Poisson's ratio and elastic constant C33 in crystals that contain niobium

Using MACE 0.3.16 and MACE-MPA-0+D3(BJ), I worked out the Poisson's ratio and elastic constant C33 of 10 crystals that contain niobium. The results are gathered in the table.

| crystal | structure | Poisson's ratio | C33 (GPa) |
|---|---|---|---|
| Li2TaNbO6 | R-3 | 0.2305 | 253 |
| RbLiNb2O6 | R3 | 0.2655 | 18 |
| Li2NbBiO6 | R-3 | 0.2689 | 197 |
| NbP | I4_1md | 0.2961 | 351 |
| NbAs | I4_1md | 0.3034 | 281 |
| NbN | I4_1md | 0.3046 | 644 |
| Li3NbTe3Se | R3m | 0.3058 | 19 |
| ScNbSi2O8 | I-4m2 | 0.3111 | 452 |
| NbInC2 | P6_3mc | 0.3542 | 168 |
| NbTlC2 | P6_3mc | 0.3610 | 137 |

Here the elastic constant C33 and the Poisson's ratio appear to go their own ways.